## Elastic constant C44, shear modulus, transverse speed of sound and mean nearest-neighbour distance of crystals that contain ruthenium

Below are 15 crystals that contain ruthenium with their elastic constant C44, shear modulus, transverse speed of sound and mean nearest-neighbour distance, all computed at the SevenNet-0 level using SevenNet 0.13.0.

| crystal | C44 (GPa) | shear modulus (GPa) | transverse speed of sound (km/s) | mean nearest-neighbour distance (Å) |
|---|---|---|---|---|
| Sc2AlRuO6 (R3) | 71.7 | 61.47 | 3.56 | 1.98 |
| Sc2FeRuO6 (R3) | 58.4 | 49.31 | 3.14 | 2.04 |
| LiRuN (P6_3mc) | 4.7 | 12.43 | 1.53 | 2.10 |
| Sr2ZrRuO6 (P4/mmm) | 54.5 | 67.81 | 3.46 | 2.18 |
| Pd3RuSi8 (Pm-3m) | 7.6 | 10.34 | 1.36 | 2.44 |
| Al4CoAgRu2 (R-3m) | 48.9 | 48.76 | 2.60 | 2.49 |
| Al2CoRu (P4/mmm) | 73.0 | 55.78 | 2.82 | 2.53 |
| NbCo2Ru (P4/mmm) | 75.9 | 56.10 | 2.38 | 2.61 |
| Co3Ag5Ru2 (P-6m2) | 20.9 | 37.39 | 1.93 | 2.65 |
| TiRu (CsCl type) | 47.0 | 51.28 | 2.47 | 2.67 |
| Ir3Ru7 (P-6m2) | 41.2 | 41.56 | 1.66 | 2.68 |
| NiPt2Ru (P4/mmm) | 107.5 | 75.32 | 2.15 | 2.70 |
| CoRuSn8 (I-4c2) | 9.6 | 13.28 | 1.29 | 2.73 |
| PdRuSn8 (I-4c2) | 7.2 | 10.54 | 1.15 | 2.79 |
| Au4Ru (R-3m) | 11.1 | 23.75 | 1.17 | 2.80 |

- As the shear modulus rises, the elastic constant C44 mostly rises too, though not in every case.
- Compare Sr2ZrRuO6 and Al2CoRu: Sr2ZrRuO6 has the higher shear modulus, 67.81 GPa against 55.78 GPa, yet its elastic constant C44 of 54.5 GPa is lower than the 73.0 GPa found for Al2CoRu.
- For the 3 crystals that contain oxygen, the mean shear modulus is 59.53 GPa, compared with 36.38 GPa for all other entries.